Table of elastic constant C12, density and mean nearest-neighbour distance for crystals of space group P6_3/mmc

Ran 9 crystals of space group P6_3/mmc in Quantum ESPRESSO with PBE. The table lists the resulting elastic constant C12, density and mean nearest-neighbour distance.

\begin{tabular}{lrrr}
\hline
crystal & C12 (GPa) & density (g/cm³) & mean nearest-neighbour distance (Å) \\
\hline
GaInO3 & 136.3 & 6.5 & 2.015 \\
ScInO3 & 156.0 & 5.3 & 2.101 \\
LiAlC & 145.2 & 2.1 & 2.196 \\
NaNbO2 & 104.8 & 5.5 & 2.210 \\
Hf2SN2 & 164.2 & 9.6 & 2.265 \\
CaGa2P2 & 32.3 & 3.7 & 2.544 \\
NaNbS2 & 51.2 & 4.1 & 2.589 \\
SrGa2P2 & 30.2 & 4.2 & 2.590 \\
NaNbSe2 & 38.9 & 5.5 & 2.716 \\
\hline
\end{tabular}

The elastic constant C12 of Hf2SN2 is the highest here, 164.2 GPa. That of SrGa2P2 is the lowest, 30.2 GPa. Crystals with a larger mean nearest-neighbour distance mostly have a lower elastic constant C12. Not without exceptions. Hf2SN2 and GaInO3 go against this. Mean nearest-neighbour distance: 2.265 Å for Hf2SN2, 2.015 Å for GaInO3. Elastic constant C12: 164.2 GPa for Hf2SN2, 136.3 GPa for GaInO3. So Hf2SN2 has the larger mean nearest-neighbour distance but the higher elastic constant C12. Average elastic constant C12: 132.4 GPa over the 3 crystals that contain oxygen, 77.0 GPa over all others. Down the group, elastic constant C12 goes down every step: NaNbO2 104.8 GPa, NaNbS2 51.2 GPa, NaNbSe2 38.9 GPa.